In the table, 17 crystals of space group Cmc2_1 are given with their volume per atom, band gap and formation energy, which were obtained from PBE calculations in VASP. The mean atomic mass is derived from the formula of each crystal rather than calculated.

\begin{tabular}{lrrrr}
\hline
crystal & mean atomic mass (u) & volume per atom (Å³) & band gap (eV) & formation energy (eV/atom) \\
\hline
Si5Sn & 43 & 24.135 & 0.3 & 0.186 \\
Si3GeC2 & 30 & 13.361 & 0.0 & 0.153 \\
Co3Ru & 69 & 11.544 & 0.0 & 0.107 \\
Co3Ir & 92 & 11.956 & 0.0 & 0.005 \\
NbSi2C3 & 31 & 11.471 & 0.0 & -0.003 \\
PdPt2Se3 & 122 & 19.327 & 0.0 & -0.150 \\
CsAlH4 & 27 & 17.255 & 2.8 & -0.160 \\
Cd3TeSe2 & 104 & 31.866 & 0.2 & -0.555 \\
Cd3Se2S & 88 & 28.537 & 0.6 & -0.621 \\
K3BiS4 & 57 & 31.275 & 1.2 & -0.758 \\
Cs2Te3 & 130 & 47.395 & 0.5 & -0.763 \\
CsKSe3 & 82 & 36.297 & 0.8 & -0.819 \\
Cs2S3 & 72 & 36.861 & 1.4 & -0.831 \\
Cs2Se3 & 101 & 40.797 & 0.8 & -0.844 \\
Cs2TeSe2 & 110 & 41.430 & 0.8 & -0.862 \\
LaTaN2F2 & 64 & 14.992 & 2.3 & -2.173 \\
Li2SiO3 & 15 & 10.112 & 5.2 & -2.559 \\
\hline
\end{tabular}

- A tendency can be seen for the band gap to be smaller in crystals whose formation energy is higher.
- CsAlH4 and CsKSe3 go against this. Although the formation energy of CsAlH4 (-0.160 eV/atom) is higher than that of CsKSe3 (-0.819 eV/atom), a larger band gap is obtained for CsAlH4: 2.8 eV against 0.8 eV.
- When one element is replaced by the next one down its group, the band gap falls at each step: Cs2S3 1.4 eV, Cs2Se3 0.8 eV, Cs2Te3 0.5 eV.

Densities from PBE are usually slightly too low, since the volumes it gives are slightly larger than the measured ones.